The table below lists the maximum gap near the Fermi level and maximum atomic spin moment of 9 point defects in crystals that contain germanium, calculated with RPBE in SIESTA 5.4.2. Structural relaxation preceded the calculations and was done with PBEsol.

```
crystal     crystal structure                                      defect  max. gap near the Fermi level (eV)  max. spin moment of an atom (μB)
Si4GeSnN8                  P1                   B-doped, cell of 28 atoms                               2.834                             0.136
GeSnS4                    I-4                  Bi-doped, cell of 30 atoms                               1.401                             0.199
MgZnGeO4                 Imma                Ge vacancy, cell of 27 atoms                               2.120                             0.496
GeO2                 P4_2/mnm                Ge vacancy, cell of 23 atoms                               1.698                             0.563
GeSnO4                P-42_1m                Sn vacancy, cell of 23 atoms                               0.984                             0.566
SrTiGeO5               P2_1/c   O vacancy (site 4 of 5), cell of 31 atoms                               2.536                             0.667
TiSiGeSnO8               Imm2                   P-doped, cell of 36 atoms                               0.666                             0.717
Si2GeN4                P2_1/m                   C-doped, cell of 28 atoms                               2.560                             0.725
Si3Ge3N8                   Pm  Ge vacancy (site 2 of 3), cell of 27 atoms                               2.402                             0.892
```

The maximum atomic spin moment ranges from 0.136 μB for B-doped Si4GeSnN8 to 0.892 μB for the Ge vacancy in Si3Ge3N8. In this set of crystals, the maximum gap near the Fermi level does not follow the maximum atomic spin moment in any clear way. For P-doped TiSiGeSnO8 and C-doped Si2GeN4, the maximum atomic spin moment is nearly identical (0.717 μB, 0.725 μB), while the maximum gap near the Fermi level is 0.666 eV and 2.560 eV respectively. Taking only the 4 crystals that contain tin, the mean maximum atomic spin moment comes to 0.404 μB. The remaining crystals give 0.669 μB.